Crystals of three elements compared by minimum optical phonon frequency, Young's modulus and maximum zone-centre phonon frequency without LO shift

The table lists minimum optical phonon frequency, Young's modulus and maximum zone-centre phonon frequency without LO shift for 17 crystals of three elements, calculated at the PET-MAD-S 1.6 level with UPET 0.3.1.

```
crystal	structure	min. optical phonon at Γ (cm⁻¹)	Young's modulus (GPa)	max. phonon at Γ, no LO shift (cm⁻¹)
Sn3TeSe2	C2/c	-52	56.37	129
In8CuAg3	C222	30	39.02	182
GePb3C2	P2_1	37	85.72	477
Cd3Pt2Sn	R3m	42	47.09	155
KTlCl2	P-3m1	44	24.93	151
Cs3RbF4	Cmmm	45	32.43	240
Ga2In3As5	Imm2	50	78.40	246
Zn4TeSe3	Cm	51	70.46	212
PtSnSe4	Imma	61	58.94	217
Al6CuPt2	P-3m1	69	114.89	291
Ca2SbCl	P3m1	70	18.33	239
AlCu2Ag	Imm2	73	118.36	295
In4PN3	P-43m	98	114.54	498
NbMoO4	Pmn2_1	102	239.37	686
TiTaSi2	Pmm2	134	193.03	436
MoSiGe	I4mm	199	374.07	343
TiNbB	P3m1	227	158.84	583
```

Young's modulus and maximum zone-centre phonon frequency without LO shift tend to increase together across the table. One departure: Sn3TeSe2 exceeds Ca2SbCl in Young's modulus (56.37 GPa against 18.33 GPa), while its maximum zone-centre phonon frequency without LO shift of 129 cm⁻¹ is lower than the 239 cm⁻¹ of Ca2SbCl. The Young's modulus ranges from 18.33 GPa for Ca2SbCl to 374.07 GPa for MoSiGe.

Phonon frequencies listed as negative are imaginary, so the structure in this form is not dynamically stable.